Values of maximum gap near the Fermi level and defect formation energy across point defects in crystals that contain zinc

The table below holds the maximum gap near the Fermi level and defect formation energy of 10 point defects in crystals that contain zinc, obtained from PBE calculations performed in GPAW 26.7.0.

```
crystal,crystal structure,defect,max. gap near the Fermi level (eV),defect formation energy (eV)
MgZnO2,R-3m,"Zn-on-Mg antisite, −1.6% biaxial strain in the (0001) plane, cell of 28 atoms",2.2,2.8
MgZn2O3,P3m1,"Zn vacancy (site 2 of 2), +0.75% biaxial strain in the (0001) plane, cell of 23 atoms",1.4,5.4
Zn2TeSe,P3m1,"Zn vacancy (next to 4 Se), cell of 31 atoms",1.0,2.7
MgZnCdO3,P-3m1,"Cd-on-Mg antisite, cell of 48 atoms",0.4,3.7
ZnAl2Se4,I-4,"Al vacancy (site 1 of 2), cell of 34 atoms",0.5,3.8
Mg3ZnO4,P-6m2,"Zn-on-Mg antisite (site 1 of 2), cell of 32 atoms",1.9,2.6
ZnGeP2,I-42d,"Zn-on-Ge antisite, cell of 32 atoms",0.9,1.0
Mg2Zn2CdO5,R3m,"H interstitial, cell of 31 atoms",0.7,0.2
Zn4TeSe2S,P3m1,"Te vacancy, cell of 31 atoms",0.8,2.5
MgZn3Cd2O6,P3m1,"O vacancy (site 2 of 6), cell of 35 atoms",0.7,3.3
```

The maximum gap near the Fermi level and the defect formation energy show no clear relation in this table. The mean maximum gap near the Fermi level is 0.6 eV among the 3 crystals that contain cadmium and 1.2 eV among the others. Defect energies are referenced to the pure elements as reservoirs for exchanged atoms, and all defects are neutral.